Table of volume per atom and density for crystals of space group Immm that contain boron

The volume per atom and density shown here for 12 crystals of space group Immm that contain boron come from PET-OMAD-S calculations run in UPET 0.3.1. No calculation is needed for the mean atomic mass, since the formula fixes it.

\begin{tabular}{lrrr}
\hline
crystal & volume per atom (Å³) & mean atomic mass (u) & density (g/cm³) \\
\hline
Mg4AlInB12 & 9.6 & 20.5 & 3.56 \\
MoB4 & 8.4 & 27.8 & 5.49 \\
NbMoB4 & 8.9 & 38.7 & 7.26 \\
HfTiB4 & 9.1 & 44.9 & 8.18 \\
HfVB4 & 8.8 & 45.4 & 8.59 \\
TaVB4 & 8.4 & 45.9 & 9.04 \\
Nb3B4 & 10.3 & 46.0 & 7.41 \\
GaBSbAs & 18.1 & 69.3 & 6.38 \\
FeW2B2 & 10.1 & 89.0 & 14.60 \\
NiW2B2 & 10.2 & 89.6 & 14.62 \\
CoW2B2 & 10.1 & 89.6 & 14.76 \\
Hf3BN2 & 12.1 & 95.7 & 13.10 \\
\hline
\end{tabular}

The mean atomic mass and the volume per atom mostly move together, so a higher mean atomic mass usually means a larger volume per atom. TaVB4 doesn't follow this tendency: its mean atomic mass is higher than that of Mg4AlInB12 (45.9 u against 20.5 u), yet its volume per atom is smaller (8.4 Å³ against 9.6 Å³).